### Crystals of space group P6_3mc compared by formation energy, density and mean nearest-neighbour distance

For 15 crystals of space group P6_3mc, the formation energy, density and mean nearest-neighbour distance below were computed with PBEsol using VASP 6.6.1. The mean atomic mass follows directly from the formula.

```
crystal   formation energy (eV/atom)  density (g/cm³)  mean atomic mass (u)  mean nearest-neighbour distance (Å)
ZnHg3S4                        -0.32             6.95                    99                                 2.41
Ga3SbN2                        -0.25             6.20                    60                                 2.08
Li2SeS                         -0.92             3.00                    31                                 2.45
K2NaP                          -0.22             1.76                    33                                 3.03
VAlO4                          -2.68             1.86                    24                                 1.71
SmCuSn                         -0.50             8.21                   111                                 2.80
Mg2Ni3O8                       -1.38             4.64                    27                                 1.88
ZrTiC2                         -0.39             5.27                    41                                 2.06
Al2BN3                         -1.17             3.29                    18                                 1.72
ZnHgSe2                        -0.40             6.88                   106                                 2.50
VBC2                            0.42             4.05                    21                                 1.73
NbAlWC                         -0.33             9.60                    79                                 2.29
CaAuAs                         -0.89             7.96                   104                                 2.74
LuCuSn                         -0.62             9.96                   119                                 2.71
Ge3Sn                           0.06             5.45                    84                                 2.51
```

Crystals with a higher mean atomic mass mostly have a larger mean nearest-neighbour distance as well. The trend fails for ZnHg3S4 against K2NaP. With the higher mean atomic mass (99 u against 33 u), ZnHg3S4 has the smaller mean nearest-neighbour distance (2.41 Å against 3.03 Å). A further exception concerns Ga3SbN2 and Li2SeS. Although the mean atomic mass of Ga3SbN2 is higher (60 u against 31 u), its mean nearest-neighbour distance is smaller (2.08 Å against 2.45 Å). At the extremes of mean nearest-neighbour distance stand K2NaP with 3.03 Å and VAlO4 with 1.71 Å.